Point defects in crystals that contain silver compared by maximum shift of a host atom, outward shift of the neighbours and defect formation energy

This table holds 9 point defects in crystals that contain silver. Each row gives the maximum shift of a host atom, outward shift of the neighbours and defect formation energy, calculated with PBEsol in VASP 6.6.1.

| crystal | crystal structure | defect | max. shift of a host atom (Å) | mean outward shift of neighbours (Å) | defect formation energy (eV) |
|---|---|---|---|---|---|
| Cu3Ag2Se4 | P-43m | Ag vacancy (site 2 of 2), cell of 35 atoms | 0.289 | -0.289 | -0.1 |
| Ti2Ag | I4/mmm | Ti-on-Ag antisite, +2% biaxial strain in the (001) plane, cell of 27 atoms | 0.020 | -0.008 | 0.6 |
| AlAg | P3m1 | Ag vacancy (site 3 of 4), cell of 31 atoms | 0.102 | -0.042 | 0.8 |
| MgAg | R-3m | Ag vacancy, cell of 31 atoms | 0.073 | -0.010 | 0.8 |
| SrAg2Ge2 | I4/mmm | Ag vacancy, cell of 24 atoms | 0.086 | -0.078 | 1.0 |
| Cu2AgPd | P4/mmm | Cu vacancy, cell of 31 atoms | 0.087 | -0.017 | 1.1 |
| AgBiS2 | R-3m | Bi vacancy, cell of 27 atoms | 0.292 | 0.243 | 1.7 |
| AgPd2Sn2 | P3m1 | Sn-on-Pd antisite (next to 3 Ag, 3 Pd and 5 Sn), cell of 30 atoms | 0.300 | 0.078 | 2.4 |
| LiTa2AgO6 | R3 | Ag-on-Li antisite, cell of 40 atoms | 0.168 | 0.115 | 3.7 |

Crystals with a larger outward shift of the neighbours mostly have a higher defect formation energy as well. An exception is the Ti-on-Ag antisite in Ti2Ag against the Ag vacancy in SrAg2Ge2: the Ti-on-Ag antisite in Ti2Ag has the larger outward shift of the neighbours of the two (-0.008 Å against -0.078 Å), yet its defect formation energy of 0.6 eV is lower than that of the Ag vacancy in SrAg2Ge2 (1.0 eV). The defects are neutral. Their energies are for atoms exchanged with the pure elements.